### Computed electron affinity and interlayer binding energy for a set of sheets that contain tellurium

Here we look at 9 sheets that contain tellurium. Their electron affinity and interlayer binding energy, as listed below, are results of calculations with PBE+D3(BJ), performed in VASP.

| crystal | form | electron affinity (eV) | binding energy of the two layers (J/m²) |
|---|---|---|---|
| BiSbTeSe2 | parallel, Se over Sb | 4.6 | 0.34 |
| MnBi2Te4 | turned 180°, Te over Te | 4.1 | 0.24 |
| MoTe2 | parallel, Te over Te | 3.8 | 0.35 |
| Bi2Te2Se | turned 180°, Te over Te | 4.5 | 0.23 |
| GaTe | turned 180°, Te over a hollow | 3.9 | 0.31 |
| Y2Te2Se | parallel, Te over Te | 5.0 | 0.26 |
| Bi2Te3 | parallel, Te over Bi | 4.3 | 0.37 |
| InTe | turned 180°, Te over Te | 4.0 | 0.17 |
| Bi2TeSe2 | turned 180°, Se over Se | 4.7 | 0.21 |

Knowing the electron affinity of a crystal in this table does not allow a reliable guess at its interlayer binding energy. The electron affinity ranges from 3.8 eV for MoTe2 to 5.0 eV for Y2Te2Se.